For 13 crystals of space group P2_1/c that contain nitrogen I calculated the lattice parameter a, band gap and formation energy with PBEsol, using VASP, and collected the results in the table below.

| crystal | a (Å) | band gap (eV) | formation energy (eV/atom) |
|---|---|---|---|
| BeInN | 6.10 | 0.0 | −0.4306 |
| TaSeN | 5.33 | 0.0 | −0.8032 |
| TaSN | 5.28 | 0.0 | −0.9916 |
| LiScI2N2 | 5.20 | 0.0 | −0.8706 |
| LiCdN | 5.09 | 0.0 | 0.0063 |
| TiMoN | 4.97 | 0.0 | −0.9802 |
| TaNO | 4.96 | 1.8 | −2.0672 |
| NbNO | 4.95 | 1.6 | −1.9246 |
| BeAgN | 4.83 | 1.1 | −0.2228 |
| LiZnN | 4.70 | 0.4 | −0.2866 |
| BeCuN | 4.63 | 0.5 | −0.4074 |
| Zn3N2O8 | 4.63 | 3.0 | −0.6647 |
| LiBeN | 4.52 | 2.6 | −0.9466 |

There is a general tendency for the lattice parameter a to be smaller when the band gap is larger, but it is a tendency, not a strict rule. Compare TaNO with LiZnN. Although TaNO has the larger band gap, 1.8 eV against 0.4 eV, its lattice parameter a of 4.96 Å is larger than that of LiZnN, 4.70 Å.

Likewise, NbNO does not follow the pattern when compared with BeCuN. Its band gap is larger, at 1.6 eV against 0.5 eV, while its lattice parameter a, at 4.95 Å, is larger than that of BeCuN, which is 4.63 Å. In this set, BeInN has the largest lattice parameter a, 6.10 Å, and LiBeN the smallest, 4.52 Å.